Crystals with the cubic perovskite structure, calculated band gap and volume per atom

The table lists band gap and volume per atom for 8 crystals with the cubic perovskite structure. All values were calculated with r2SCAN in the unnamed code.

```json
[
  {"crystal": "BaTlBr3", "band gap (eV)": 3.44, "volume per atom (Å³)": 48.3},
  {"crystal": "NaCaI3", "band gap (eV)": 3.08, "volume per atom (Å³)": 46.0},
  {"crystal": "CaTiO3", "band gap (eV)": 2.33, "volume per atom (Å³)": 11.4},
  {"crystal": "ZnTlCl3", "band gap (eV)": 2.29, "volume per atom (Å³)": 23.6},
  {"crystal": "KGeF3", "band gap (eV)": 2.04, "volume per atom (Å³)": 16.9},
  {"crystal": "NaSnF3", "band gap (eV)": 1.12, "volume per atom (Å³)": 19.9},
  {"crystal": "ZrVOs3", "band gap (eV)": 0.00, "volume per atom (Å³)": 17.6},
  {"crystal": "SrVO3", "band gap (eV)": 0.00, "volume per atom (Å³)": 11.3}
]
```

- The volume per atom is 11.4 Å³ for CaTiO3 and 11.3 Å³ for SrVO3, almost equal. The band gap, however, is 2.33 eV and 0.00 eV.
- In most cases, the crystal with the larger volume per atom also has the larger band gap.
- Compare NaSnF3 with CaTiO3. The volume per atom is 19.9 Å³ for NaSnF3 and 11.4 Å³ for CaTiO3. The band gap is 1.12 eV for NaSnF3 and 2.33 eV for CaTiO3, so NaSnF3 has the smaller band gap despite its larger volume per atom.